Results for crystals of space group I4/mcm: bulk modulus and Debye temperature

The following table gives calculated values for 18 crystals of space group I4/mcm: the bulk modulus and Debye temperature, obtained with PET-OMAD-S in UPET.

```
crystal,bulk modulus (GPa),elastic Debye temperature (K)
Nb5Sn3,156.6,373
Sc2Ir,104.1,258
Mn2B,305.0,750
Ti5AlSb2,115.9,405
AlInTe2,26.4,182
TaV4Si3,188.7,531
NbV4Si3,185.1,582
InTlS2,30.9,167
InAgI2,22.3,116
KAuF4,22.4,180
Sc2Fe,87.6,282
Ta2Be,172.3,358
Ba5Ge3H,24.5,149
NaHF2,37.2,419
Hf2Ge,121.7,298
Hf2Si,125.2,323
K4PbTe3,18.4,135
KInTe2,17.9,149
```

The highest bulk modulus belongs to Mn2B, at 305.0 GPa. The lowest bulk modulus belongs to KInTe2, at 17.9 GPa. Crystals with a higher bulk modulus tend to have a higher Debye temperature as well, though not without exception. Not every pair follows the tendency. Hf2Ge has the higher bulk modulus (121.7 GPa, compared with 37.2 GPa for NaHF2), yet its Debye temperature is lower (298 K, compared with 419 K). A mean bulk modulus of 24.4 GPa is found for the 4 crystals that contain indium, against 118.9 GPa for the remaining ones.